For 11 crystals of three elements, the elastic constant C44 and Young's modulus are given in the following table. The values were obtained from calculations with r2SCAN+D3(BJ) in GPAW. The mean atomic mass is not calculated in the same way as the other columns. It is obtained from the formula alone.

| crystal | mean atomic mass (u) | C44 (GPa) | Young's modulus (GPa) |
|---|---|---|---|
| CsPbI3 (cubic perovskite) | 144.2 | 4.44 | 21.62 |
| SiBiTe3 (P-31m) | 124.0 | 8.62 | 32.18 |
| TaPtSe4 (P-3m1) | 115.3 | 14.38 | 65.32 |
| Zn2AgAu (Heusler) | 108.9 | 65.47 | 81.76 |
| ZnCdTe2 (P3m1) | 108.2 | 15.09 | 48.32 |
| LiInTe2 (I-42d) | 94.2 | 17.52 | 31.29 |
| Ga2TeSe (P6_3mc) | 86.5 | 8.68 | 44.69 |
| KNaTe (P4/nmm) | 63.2 | 9.56 | 27.08 |
| HfTiS4 (P3m1) | 59.1 | 7.70 | 62.25 |
| LiZnAs (half-Heusler) | 49.1 | 54.40 | 116.72 |
| LiMg2Ag (Heusler) | 40.9 | 48.85 | 77.33 |

The highest elastic constant C44 in the table is found for Zn2AgAu (65.47 GPa), and the lowest elastic constant C44 for CsPbI3 (4.44 GPa). It can be seen that Young's modulus and elastic constant C44 mostly rise together: the crystals with a higher Young's modulus usually have a higher elastic constant C44.

Not all crystals follow the trend, as HfTiS4 and LiInTe2 show. The Young's modulus is higher for HfTiS4 (62.25 GPa versus 31.29 GPa), but the elastic constant C44 of HfTiS4, 7.70 GPa, is lower than that of LiInTe2, 17.52 GPa. If only the 3 crystals that contain zinc are considered, a mean elastic constant C44 of 44.99 GPa is obtained, compared with 14.97 GPa for the remaining crystals.